Table of shear modulus and mean nearest-neighbour distance: crystals that contain selenium

Calculated with PET-OMat-S+D3(BJ) in UPET 0.3.1: shear modulus and mean nearest-neighbour distance of 11 crystals that contain selenium.

```
crystal        structure  shear modulus (GPa)  mean nearest-neighbour distance (Å)
Ga3InSe4              Cm                 17.6                                2.495
Cd4HgTe3Se2         Imm2                 12.3                                2.744
InBi2SbSe6            Cm                 18.9                                2.796
Mg4Zn4Te5Se3          Pm                 14.4                                2.576
Hf3SeS5               Cm                 26.2                                2.541
RbKSe3                Cm                  9.8                                2.796
K2Na2H4SeS3           Cm                  5.9                                1.864
Zn2Cd2Se3S          Fmm2                 20.6                                2.445
Ga5InSe6              Cm                 17.8                                2.484
Zn10Te3SeS6           P1                 29.0                                2.386
InBi2SbTe3Se3         Cm                 17.1                                2.871
```

In this table, shear modulus and mean nearest-neighbour distance show no clear relation.